## Computed mean nearest-neighbour distance and density for crystals that contain gold

The 9 crystals that contain gold in the table were treated with PBE+D3(BJ) in SIESTA, and their mean nearest-neighbour distance and density are given as calculated. The mean atomic mass requires no calculation, since the formula alone fixes it.

```
crystal      structure  mean nearest-neighbour distance (Å)  mean atomic mass (u)  density (g/cm³)
K4AgAuP2          C2/m                                 2.86                  65.4              4.1
K2AuP             Cmcm                                 2.84                  76.5              4.8
GaAuCl4           C2/m                                 2.45                  68.1              4.9
InAuCl4           C2/m                                 2.58                  75.6              5.2
Cs4Ag3AuO4        Fmm2                                 2.37                  93.0              5.7
Cs2AgAuO2         Fmmm                                 2.36                 100.4              6.2
Cs4AgAu3O4        Fmm2                                 2.37                 107.9              6.7
CsAuO           I4/mmm                                 2.38                 115.3              7.1
InAuIN      I2_12_12_1                                 2.32                 113.2              7.7
```

Ordered by mean nearest-neighbour distance, the crystals fall roughly into the reverse order of density. One departure from this trend concerns CsAuO and Cs2AgAuO2. Although the mean nearest-neighbour distance of CsAuO is larger (2.38 Å versus 2.36 Å), its density is higher (7.1 g/cm³ versus 6.2 g/cm³). At the top of the mean nearest-neighbour distance scale stands K4AgAuP2 with 2.86 Å, at the bottom InAuIN with 2.32 Å.